# Computed formation energy and density of states near the Fermi level for crystals of space group P2/m that contain carbon

I calculated the formation energy and density of states near the Fermi level of 7 crystals of space group P2/m that contain carbon with PBE, using GPAW, and collect the results in the table below. Unlike the other columns, the mean atomic mass is not a result of the calculations but is fixed by the formula.

| crystal | formation energy (eV/atom) | mean atomic mass (u) | DOS within 0.2 eV of the Fermi level (states/eV per atom) |
|---|---|---|---|
| CaAl2C2 | 0.16 | 23.61 | 0.27 |
| CaGa2C2 | 0.53 | 40.71 | 0.33 |
| ZrTi2MoC4 | -0.67 | 41.37 | 0.39 |
| Ti2NbMoC4 | -0.64 | 41.58 | 0.38 |
| HfTi2MoC4 | -0.68 | 52.28 | 0.39 |
| Ge3C | 0.52 | 57.48 | 0.16 |
| TiTaNb2C4 | -0.73 | 57.83 | 0.35 |

On the whole, the density of states near the Fermi level falls as the formation energy rises: where the formation energy is higher, the density of states near the Fermi level is mostly lower. This does not hold for ZrTi2MoC4 and TiTaNb2C4. Although ZrTi2MoC4 has the higher formation energy (-0.67 eV/atom against -0.73 eV/atom), its density of states near the Fermi level (0.39 states/eV per atom) is higher than that of TiTaNb2C4 (0.35 states/eV per atom). I find a clear difference in density of states near the Fermi level between CaGa2C2 and Ge3C, 0.33 states/eV per atom against 0.16 states/eV per atom, even though their formation energies are close at 0.53 eV/atom and 0.52 eV/atom.